## Calculated electron affinity, ionisation energy and minimum direct gap of films that contain oxygen

Listed below are 6 films that contain oxygen with their electron affinity, ionisation energy and minimum direct gap. These are calculated values, obtained with vdW-DF-cx in VASP. For the structures themselves, I relied on an earlier relaxation with PBE.

```
crystal	crystal structure	film	electron affinity (eV)	ionisation energy (eV)	minimum direct gap (eV)
MgTiO3(0001)	R-3	18.7 Å	2.4	4.4	2.082
MgPbO2(100)	P4/nmm	8.0 Å	4.1	4.5	0.388
Cu2O(111)	Pn-3m	10.0 Å	4.5	5.0	0.499
ZrO2(100)	P4_2/nmc	7.2 Å	2.6	6.1	3.583
HfTiO4(010)	Pc	10.0 Å	4.4	7.3	2.955
SiO2(001)	P4_12_12	7.1 Å	4.7	8.2	3.511
```

Crystals with a higher ionisation energy tend, on the whole, to have a larger minimum direct gap as well. For MgPbO2(100) and MgTiO3(0001) the tendency is reversed. The ionisation energy is 4.5 eV for MgPbO2(100) and 4.4 eV for MgTiO3(0001), while the minimum direct gap is 0.388 eV and 2.082 eV, so that the minimum direct gap of MgPbO2(100) is smaller despite its higher ionisation energy.